Calculated change in volume per atom and distance to the site's neighbours of point defects in crystals that contain sulfur

Using SevenNet at the SevenNet-l3i5+D3(BJ) level, we obtain the change in volume per atom and distance to the site's neighbours of 9 point defects in crystals that contain sulfur, listed in the table.

```
crystal     crystal structure                      defect  change in volume (%)  mean distance to neighbours (Å)
Pd3P2S8                 P-3m1  Sn-doped, cell of 26 atoms                  2.83                             2.40
WS2                  P6_3/mmc  Lu-doped, cell of 24 atoms                  2.38                             2.53
WMoS4                     R3m  In-doped, cell of 24 atoms                  2.26                             2.56
GaIn3Se2S2                 Pm                      25% Br                  0.87                             2.81
Al4TeSeS2                P3m1  Cl-doped, cell of 32 atoms                  0.37                             2.50
CuInS2                  P-4m2   P-doped, cell of 32 atoms                  0.09                             2.36
Ag3SbS3                   R3c  Bi-doped, cell of 28 atoms                 −0.37                             2.63
In4TeSe2S                P3m1                     12.5% P                 −0.44                             2.52
PtSnS4                   P2/m  Al-doped, cell of 24 atoms                 −2.85                             2.41
```

We find no clear connection between the distance to the site's neighbours and the change in volume per atom here. Close values of the distance to the site's neighbours (2.40 Å for Sn-doped Pd3P2S8, 2.41 Å for Al-doped PtSnS4) do not bring close values of the change in volume per atom, which are 2.83 % and −2.85 %. The change in volume per atom spans from −2.85 % for Al-doped PtSnS4 to 2.83 % for Sn-doped Pd3P2S8.